# The elastic constant C44 and elastic constant C11 of crystals of space group R-3m that contain palladium

Listed below are 7 crystals of space group R-3m that contain palladium together with their elastic constant C44 and elastic constant C11, as calculated in UPET 0.3.1 at the PET-MAD-S 1.6 level.

| crystal | C44 (GPa) | C11 (GPa) |
|---|---|---|
| K4PdPt | 8.6 | 26.3 |
| TiZn2AuPd4 | 19.9 | 205.5 |
| AlPd3Pb2 | 12.3 | 140.6 |
| ZrZn2AuPd4 | 11.8 | 173.0 |
| Pd3Pb2As | 5.5 | 128.0 |
| HfZn2AuPd4 | 15.2 | 185.8 |
| GaPd3Pb2 | 10.3 | 135.2 |

The highest elastic constant C11 in the table belongs to TiZn2AuPd4, at 205.5 GPa, and the lowest to K4PdPt, at 26.3 GPa. The elastic constant C11 and the elastic constant C44 tend to rise together: a higher elastic constant C11 mostly goes with a higher elastic constant C44. Compare ZrZn2AuPd4 with AlPd3Pb2. The elastic constant C11 is 173.0 GPa for ZrZn2AuPd4 and 140.6 GPa for AlPd3Pb2, so ZrZn2AuPd4 has the higher elastic constant C11, but its elastic constant C44 is lower: 11.8 GPa against 12.3 GPa. If we separate out the 3 crystals that contain zinc, their mean elastic constant C11 comes to 188.1 GPa, compared with 107.5 GPa for the rest.